Calculated net spin moment per atom and density of states near the Fermi level for films with (110) faces

The following net spin moment per atom and density of states near the Fermi level values were obtained from FLEUR calculations with PBE. The set comprised 11 films with (110) faces. Before these calculations, all structures were relaxed with PBEsol.

| crystal | crystal structure | film | net moment per atom (μB) | DOS within 0.2 eV of the Fermi level (states/eV per atom) |
|---|---|---|---|---|
| Ni(110) | fcc | 7.3 Å | 0.669 | 1.69 |
| Co(110) | fcc | 7.4 Å | 1.669 | 1.04 |
| Fe2PdPt(110) | Pmmm | 4.3 Å | 1.723 | 0.92 |
| MnZn(110) | CsCl type | 8.3 Å | 1.552 | 0.90 |
| FePt(110) | P4/mmm | 9.5 Å | 1.679 | 0.88 |
| Fe3Co5Ag2(110) | – | 10 Å, Ag at the surface | 1.617 | 0.77 |
| FeCo(110) | CsCl type | 7.9 Å | 2.220 | 0.66 |
| MnNi(110) | CsCl type | 12.2 Å | 2.162 | 0.62 |
| MnGa(110) | P4/mmm | 15.1 Å | 1.288 | 0.60 |
| Al2Fe3Co5(110) | – | 10 Å, Al at the surface | 1.430 | 0.56 |
| Al2CoAg(110) | P4/mmm | 8.1 Å | 0.000 | 0.49 |

The upper end of the net spin moment per atom range was 2.220 μB, for FeCo(110). The lower end was 0.000 μB, for Al2CoAg(110). Sorting the entries by net spin moment per atom did not bring any order into the density of states near the Fermi level.